The table below lists band gap, density of states near the Fermi level and mean nearest-neighbour distance for 12 films that contain scandium. All values were calculated with LDA in VASP 6.6.1.

```
crystal              crystal structure                     film  band gap (eV)  DOS within 0.2 eV of the Fermi level (states/eV per atom)  mean nearest-neighbour distance (Å)
Li3Sc2(11-20)                        –   8 Å, Sc at the surface          0.000                                                      2.122                               2.9581
La3Sc(0001)                          –   8 Å, La at the surface          0.000                                                      2.065                               3.3556
SrMgScCd(110)                        –   8 Å, Sr at the surface          0.000                                                      1.242                               3.0101
SrLa2Mg3Sc3Cd3(110)                  –   8 Å, La at the surface          0.000                                                      1.241                               3.0322
SrCa2Mg3Sc3Cd3(110)                  –   8 Å, Ca at the surface          0.000                                                      1.236                               2.9856
Ba2SrMg3Sc3Cd3(110)                  –   8 Å, Ba at the surface          0.000                                                      1.047                               3.0287
LuMg6Sc(111)                         –  10 Å, Sc at the surface          0.000                                                      0.926                               3.0592
Sc3CoC4(100)                      Immm                    5.1 Å          0.000                                                      0.843                               1.8037
Sc2Ni2Sn(100)                   P4/mbm                    7.0 Å          0.000                                                      0.726                               2.5148
ScZr2C3(001)                    I4/mmm                    6.9 Å          0.000                                                      0.472                               2.2552
Sc2VN3(10-10)                    P-3m1                    7.9 Å          0.000                                                      0.440                               2.0136
YSc2N3(10-10)                    P-3m1                    8.4 Å          0.000                                                      0.357                               2.0798
```

The mean nearest-neighbour distance is largest for La3Sc(0001) (3.3556 Å) and smallest for Sc3CoC4(100) (1.8037 Å). As a general tendency, the mean nearest-neighbour distance is larger in crystals whose density of states near the Fermi level is higher. Li3Sc2(11-20) and LuMg6Sc(111) go against this trend: Li3Sc2(11-20) has the higher density of states near the Fermi level of the two (2.122 states/eV per atom against 0.926 states/eV per atom), yet its mean nearest-neighbour distance is smaller (2.9581 Å against 3.0592 Å).